For 14 crystals of space group P-62m I calculated the volume per atom and density with LDA, using Quantum ESPRESSO. The results are in the table below. The mean atomic mass is not a calculated result. It follows from the formula.

```json
[
  {"crystal": "Rb5SeCl3", "mean atomic mass (u)": 68.07, "volume per atom (Å³)": 46.4, "density (g/cm³)": 2.434},
  {"crystal": "SrP", "mean atomic mass (u)": 59.30, "volume per atom (Å³)": 26.6, "density (g/cm³)": 3.701},
  {"crystal": "Sc5GaN6", "mean atomic mass (u)": 31.55, "volume per atom (Å³)": 12.4, "density (g/cm³)": 4.210},
  {"crystal": "SrAs", "mean atomic mass (u)": 81.27, "volume per atom (Å³)": 28.9, "density (g/cm³)": 4.675},
  {"crystal": "SrSb", "mean atomic mass (u)": 104.69, "volume per atom (Å³)": 34.5, "density (g/cm³)": 5.033},
  {"crystal": "Zr3Al3Cu2Pd", "mean atomic mass (u)": 65.35, "volume per atom (Å³)": 16.1, "density (g/cm³)": 6.729},
  {"crystal": "Zr6TiTe2", "mean atomic mass (u)": 94.49, "volume per atom (Å³)": 20.8, "density (g/cm³)": 7.533},
  {"crystal": "Zr6FeTe2", "mean atomic mass (u)": 95.38, "volume per atom (Å³)": 20.0, "density (g/cm³)": 7.901},
  {"crystal": "Zr12MnCoTe4", "mean atomic mass (u)": 95.50, "volume per atom (Å³)": 20.1, "density (g/cm³)": 7.901},
  {"crystal": "Hf3TiMo2N6", "mean atomic mass (u)": 71.61, "volume per atom (Å³)": 10.2, "density (g/cm³)": 11.702},
  {"crystal": "NiRu2", "mean atomic mass (u)": 86.94, "volume per atom (Å³)": 12.2, "density (g/cm³)": 11.847},
  {"crystal": "CoRu2", "mean atomic mass (u)": 87.02, "volume per atom (Å³)": 12.0, "density (g/cm³)": 12.015},
  {"crystal": "TaN", "mean atomic mass (u)": 97.48, "volume per atom (Å³)": 10.9, "density (g/cm³)": 14.823},
  {"crystal": "Pt6SiGe2", "mean atomic mass (u)": 149.31, "volume per atom (Å³)": 14.6, "density (g/cm³)": 17.023}
]
```

Where the volume per atom is larger, the density is usually lower. One case against the trend: for Zr6TiTe2 the volume per atom is 20.8 Å³ and the density is 7.533 g/cm³, for Sc5GaN6 the volume per atom is 12.4 Å³ and the density is 4.210 g/cm³. The larger volume per atom here comes with the higher density. Zr6TiTe2 has the larger volume per atom and still the higher density. Density is the mean atomic mass over the volume per atom, and the atoms of Zr6TiTe2 are heavier on average, 94.49 u compared with 31.55 u for Sc5GaN6. Of the entries, 3 contain strontium. Their mean density is 4.470 g/cm³, while the other crystals come to 9.465 g/cm³.